Computed maximum gap near the Fermi level and defect formation energy for a set of nitrogen vacancies

For 9 nitrogen vacancies, the table reports maximum gap near the Fermi level and defect formation energy as obtained from calculations with PBE. These calculations were carried out in GPAW.

| crystal | crystal structure | defect | max. gap near the Fermi level (eV) | defect formation energy (eV) |
|---|---|---|---|---|
| AlB2N3 | Cm | N vacancy (next to 2 B), cell of 29 atoms | 0.72 | 5.14 |
| AlBN2 | Cm | N vacancy (site 3 of 4), −0.5% biaxial strain in the (001) plane, cell of 31 atoms | 1.35 | 4.98 |
| YScAlN3 | P3m1 | N vacancy (next to 3 Sc and 3 Y), cell of 23 atoms | 0.36 | 3.82 |
| Hf3Si3N8 | R3 | N vacancy (next to 2 Si), cell of 27 atoms | 0.66 | 3.45 |
| ScAl2In3N6 | P3m1 | N vacancy (next to 1 In and 3 Sc), cell of 35 atoms | 0.67 | 2.89 |
| Sc4InN5 | C2/m | N vacancy (next to 2 In and 4 Sc), cell of 29 atoms | 0.49 | 2.11 |
| SiGe4SnN8 | C2/m | N vacancy (next to 3 Ge and 1 Sn), cell of 27 atoms | 0.44 | 1.62 |
| AlIn7N8 | P-42m | N vacancy (next to 1 Al), cell of 31 atoms | 0.77 | 1.59 |
| InN | wurtzite | N vacancy, cell of 35 atoms | 0.80 | 1.26 |

The defect formation energy ranges from 1.26 eV for the N vacancy in InN to 5.14 eV for the N vacancy in AlB2N3. The defect formation energy varies without a clear dependence on the maximum gap near the Fermi level. The mean defect formation energy is 1.96 eV over the 4 crystals that contain indium. Over all other crystals it is 3.80 eV. Only neutral defects are treated. The reference for the exchanged atoms is the pure elements.